Calculations with revPBE in VASP were made for 9 crystals of two elements, and the volume per atom and density obtained from them are listed below.

```
crystal,volume per atom (Å³),density (g/cm³)
SiGe7 (Amm2),24.1,4.6
Cu2O (Pn-3m),13.7,5.8
ZrC (rock salt),13.2,6.5
MoSi (Cmmm),14.6,7.1
HfSi (Cmmm),17.9,9.6
NbRh (P4/mmm),16.2,10.1
ScPt (CsCl type),18.4,10.8
TaMo (CsCl type),17.0,13.5
AuW (CsCl type),16.9,18.7
```

Across these crystals, the density did not follow the volume per atom in any recognisable way. The density of a crystal is its mean atomic mass divided by its volume per atom. With the mass in u and the volume in Å³, the quotient was multiplied by 1.6605 to express it in g/cm³. The values of the volume per atom spanned the range between ZrC, with 13.2 Å³, and SiGe7, with 24.1 Å³.